For 11 crystals of space group Amm2, the transverse speed of sound and volume per atom were calculated with EAM, using LAMMPS 22 Jul 2025, and are listed in the table.

| crystal | transverse speed of sound (km/s) | volume per atom (Å³) |
|---|---|---|
| Co9Cu | 2.7 | 11.19 |
| CoCu | 2.6 | 11.47 |
| Fe6CoPt | 2.8 | 11.50 |
| Fe6CoNi | 2.9 | 11.60 |
| Co9Ag | 2.5 | 11.81 |
| Fe6CoPd | 2.9 | 11.94 |
| Fe9NiPdPt | 1.9 | 12.06 |
| CoNi3Pd2 | 2.3 | 12.43 |
| Co2Ni2PdPt3 | 2.0 | 12.80 |
| Cu3AgPt2 | 1.8 | 13.28 |
| Ti3Ag5 | 2.0 | 17.55 |

As a rule, the volume per atom is smaller where the transverse speed of sound is higher, though the trend is not strict. Compare Fe6CoPd with CoCu: the transverse speed of sound is 2.9 km/s for Fe6CoPd and 2.6 km/s for CoCu, so Fe6CoPd has the higher transverse speed of sound. Its volume per atom, however, is larger, 11.94 Å³ against 11.47 Å³.